For each of 10 crystals of the Cu3Au type, the table gives lattice parameter a, density of states near the Fermi level and Fermi velocity. These are AM05 results obtained with VASP.

| crystal | a (Å) | DOS within 0.2 eV of the Fermi level (states/eV per atom) | mean Fermi velocity (×10⁵ m/s) |
|---|---|---|---|
| YNi3 | 3.7932 | 1.0 | 2.243 |
| V3Zn | 3.7353 | 1.6 | 2.435 |
| Ti3Mn | 3.9295 | 1.7 | 2.810 |
| FeNi3 | 3.4827 | 0.8 | 2.858 |
| NiPt3 | 3.8146 | 1.6 | 2.956 |
| YPd3 | 4.0558 | 0.6 | 4.050 |
| YPt3 | 4.0539 | 0.7 | 4.153 |
| HfRh3 | 3.8807 | 0.9 | 4.316 |
| ScAl3 | 4.0706 | 0.3 | 7.198 |
| YAl3 | 4.2154 | 0.3 | 7.880 |

Crystals with a larger lattice parameter a mostly have a higher Fermi velocity as well. The tendency does not hold for YNi3 and FeNi3. Although the lattice parameter a of YNi3 (3.7932 Å) is larger than that of FeNi3 (3.4827 Å), its Fermi velocity (2.243 ×10⁵ m/s) is lower than that of FeNi3 (2.858 ×10⁵ m/s). Compared with NiPt3, Ti3Mn too has the larger lattice parameter a (3.9295 Å against 3.8146 Å) but a Fermi velocity that is lower (2.810 ×10⁵ m/s against 2.956 ×10⁵ m/s). The mean lattice parameter a is 3.6968 Å among the 3 crystals that contain nickel and 3.9916 Å among the others. Down one group, with the other element fixed, the lattice parameter a does not change in one direction: YNi3 3.7932 Å, YPd3 4.0558 Å, YPt3 4.0539 Å. YPd3 and ScAl3 have nearly the same lattice parameter a (4.0558 Å and 4.0706 Å) but clearly different Fermi velocities (4.050 ×10⁵ m/s and 7.198 ×10⁵ m/s).